Table of crystals of two elements with density of states near the Fermi level, maximum atomic spin moment, Fermi velocity and degree of spin polarisation near the Fermi level

For 8 crystals of two elements I calculated the density of states near the Fermi level, maximum atomic spin moment, Fermi velocity and degree of spin polarisation near the Fermi level with PW91, using FLEUR, and collected the results in the table below. The crystal structures were relaxed beforehand with LDA, not with the method used for these values.

```json
[
  {"crystal": "VO2", "structure": "fluorite", "DOS within 0.2 eV of the Fermi level (states/eV per atom)": 0.6, "max. spin moment of an atom (μB)": 1.01, "mean Fermi velocity (×10⁵ m/s)": 1.5, "degree of spin polarisation (%)": 100},
  {"crystal": "NiPt2", "structure": "fluorite", "DOS within 0.2 eV of the Fermi level (states/eV per atom)": 1.4, "max. spin moment of an atom (μB)": 0.76, "mean Fermi velocity (×10⁵ m/s)": 2.3, "degree of spin polarisation (%)": 25},
  {"crystal": "Co2W", "structure": "CdI2 type", "DOS within 0.2 eV of the Fermi level (states/eV per atom)": 1.3, "max. spin moment of an atom (μB)": 0.41, "mean Fermi velocity (×10⁵ m/s)": 2.5, "degree of spin polarisation (%)": 40},
  {"crystal": "CoRh", "structure": "CsCl type", "DOS within 0.2 eV of the Fermi level (states/eV per atom)": 1.6, "max. spin moment of an atom (μB)": 1.95, "mean Fermi velocity (×10⁵ m/s)": 3.1, "degree of spin polarisation (%)": 41},
  {"crystal": "CoRh", "structure": "Cmmm", "DOS within 0.2 eV of the Fermi level (states/eV per atom)": 1.5, "max. spin moment of an atom (μB)": 1.91, "mean Fermi velocity (×10⁵ m/s)": 3.4, "degree of spin polarisation (%)": 41},
  {"crystal": "CoRh", "structure": "R-3m", "DOS within 0.2 eV of the Fermi level (states/eV per atom)": 1.5, "max. spin moment of an atom (μB)": 1.64, "mean Fermi velocity (×10⁵ m/s)": 3.7, "degree of spin polarisation (%)": 7},
  {"crystal": "MnGa", "structure": "P4/mmm", "DOS within 0.2 eV of the Fermi level (states/eV per atom)": 0.5, "max. spin moment of an atom (μB)": 2.34, "mean Fermi velocity (×10⁵ m/s)": 5.2, "degree of spin polarisation (%)": 27},
  {"crystal": "FePt", "structure": "P4/mmm", "DOS within 0.2 eV of the Fermi level (states/eV per atom)": 0.6, "max. spin moment of an atom (μB)": 2.84, "mean Fermi velocity (×10⁵ m/s)": 5.3, "degree of spin polarisation (%)": 29}
]
```

- On the whole, maximum atomic spin moment and Fermi velocity rise together here. Where the maximum atomic spin moment is larger, the Fermi velocity is usually higher as well.
- Compare VO2 with Co2W. Although VO2 has the larger maximum atomic spin moment, 1.01 μB against 0.41 μB, its Fermi velocity of 1.5 ×10⁵ m/s is lower than that of Co2W, 2.5 ×10⁵ m/s.
- If you sort by maximum atomic spin moment, FePt comes out on top with 2.84 μB and Co2W at the bottom with 0.41 μB.